### Calculated volume per atom and effective hole mass for crystals of space group Cmmm

Each row is one of 7 crystals of space group Cmmm, and the columns give the volume per atom and effective hole mass. The numbers are calculated, using PBEsol as implemented in VASP.

| crystal | volume per atom (Å³) | hole mass (mₑ) |
|---|---|---|
| CaMgC4 | 14.8 | 1.301 |
| Rb2YTe2F | 32.5 | 0.510 |
| Cs5Br2Cl3 | 35.6 | 1.216 |
| La2ScTaO7 | 14.0 | 1.263 |
| HfGeO4 | 10.9 | 1.659 |
| Hf2GeSnO8 | 11.6 | 1.721 |
| InPO4 | 10.0 | 1.473 |

If you scan the volume per atom column, the top value belongs to Cs5Br2Cl3 with 35.6 Å³ and the bottom value to InPO4 with 10.0 Å³. The effective hole mass and the volume per atom mostly pull in opposite directions here. Where the effective hole mass is larger, the volume per atom is usually smaller. One pair that breaks the pattern is Hf2GeSnO8 and InPO4. The effective hole mass of Hf2GeSnO8 is 1.721 mₑ and that of InPO4 is 1.473 mₑ, yet the volume per atom of Hf2GeSnO8, 11.6 Å³, is larger than the 10.0 Å³ of InPO4.